### Ionisation energy and band gap of films with (110) faces, calculated values

The table lists the ionisation energy and band gap of 6 films with (110) faces, calculated with r2SCAN in the unnamed code.

| crystal | crystal structure | film | ionisation energy (eV) | band gap (eV) |
|---|---|---|---|---|
| HgTe(110) | zinc blende | 9.2 Å | 5.1 | 0.98 |
| SiGe(110) | zinc blende | 11.8 Å, H-capped | 4.6 | 1.21 |
| GaP(110) | zinc blende | 13.6 Å | 5.5 | 1.23 |
| TiO2(110) | P4_2/mnm | 6.5 Å | 7.8 | 2.82 |
| HC2N3(110) | Cmc2_1 | 3.9 Å | 6.6 | 2.89 |
| ScTaO4(110) | P2/c | 7.3 Å | 7.0 | 3.95 |

- Among the crystals listed, ScTaO4(110) has the largest band gap (3.95 eV) and HgTe(110) the smallest (0.98 eV).
- Ionisation energy and band gap broadly go together in this set, with a higher ionisation energy usually matched by a larger band gap.
- The tendency does not hold for HgTe(110) compared with SiGe(110). Although the ionisation energy of HgTe(110) is higher, 5.1 eV as opposed to 4.6 eV, its band gap of 0.98 eV is smaller than the 1.21 eV of SiGe(110).